Below are the transverse speed of sound and maximum zone-centre phonon frequency without LO shift of 14 crystals that contain gallium, as calculated using PET-OMat-S in UPET.

| crystal | transverse speed of sound (km/s) | max. phonon at Γ, no LO shift (cm⁻¹) |
|---|---|---|
| GaBN2 (R3m) | 4.865 | 1050.55 |
| GaB4P5 (Cm) | 5.681 | 744.84 |
| Rb3GaP2 (C2/c) | 1.278 | 465.45 |
| AlGa2AsP2 (I-4m2) | 3.407 | 422.50 |
| GaAlAs2 (R3m) | 3.028 | 347.13 |
| Ga2In3As2P3 (R3m) | 2.620 | 346.89 |
| AlGa5Sb4As2 (Cm) | 2.474 | 331.90 |
| GaIn6As6P (R3m) | 2.284 | 299.02 |
| Rb2GaTlCl6 (P4/mmm) | 1.544 | 267.83 |
| TiGa5Fe2 (I4/mmm) | 2.471 | 256.77 |
| Ga4Sb3As (P-43m) | 2.385 | 221.44 |
| HfMnGa2 (Cmmm) | 2.013 | 213.81 |
| Ga8AuSb (C222) | 1.152 | 173.16 |
| YScGaAu (F-43m) | 1.363 | 167.16 |

Of the crystals listed, GaB4P5 has the highest transverse speed of sound (5.681 km/s) and Ga8AuSb the lowest (1.152 km/s). A higher transverse speed of sound tends to go with a higher maximum zone-centre phonon frequency without LO shift, although not in every case. This does not hold for every pair. TiGa5Fe2 has the higher transverse speed of sound (2.471 km/s against 1.278 km/s for Rb3GaP2), yet its maximum zone-centre phonon frequency without LO shift is lower: 256.77 cm⁻¹ against 465.45 cm⁻¹.

Calculations of this kind do not show whether all of these crystals can be made, and some exist only on paper.